For 14 crystals of three elements we calculated the effective electron masses with RPBE in GPAW 26.7.0, and the results are in the table below. The crystal structures had been relaxed with PBEsol before these calculations. The mean atomic mass is simply derived from the formula, so it does not depend on the calculations.

```
crystal            electron mass (mₑ)  mean atomic mass (u)
YPS4 (I-4)                      1.424                 41.35
InPS4 (I-4)                     0.395                 45.67
ZrHfO4 (Pc)                     1.436                 55.62
GaInO3 (P6_3/mmc)               0.202                 46.51
In2SeS (Pmn2_1)                 0.224                 85.17
SnSiO4 (C2)                     0.654                 35.13
Si2GeO6 (C2)                    0.547                 24.98
ScGaSb2 (P3m1)                  0.729                 89.55
ZrHf3Se8 (P-42m)                0.427                104.87
ZrGeO4 (Pc)                     0.966                 37.98
LuGaO3 (Imm2)                   0.327                 58.54
NaSbF6 (Fm-3m)                  0.969                 32.34
TiGe3O6 (P4/mmm)                0.283                 36.18
FeSeS (P2_12_12)                1.487                 55.63
```

Sorting by effective electron mass does not bring the mean atomic mass into any recognisable order. FeSeS comes out with the largest effective electron mass, at 1.487 mₑ, while GaInO3 has the smallest effective electron mass, at 0.202 mₑ. Looking at the 3 crystals that contain indium, their effective electron mass averages 0.274 mₑ. The other crystals average 0.841 mₑ.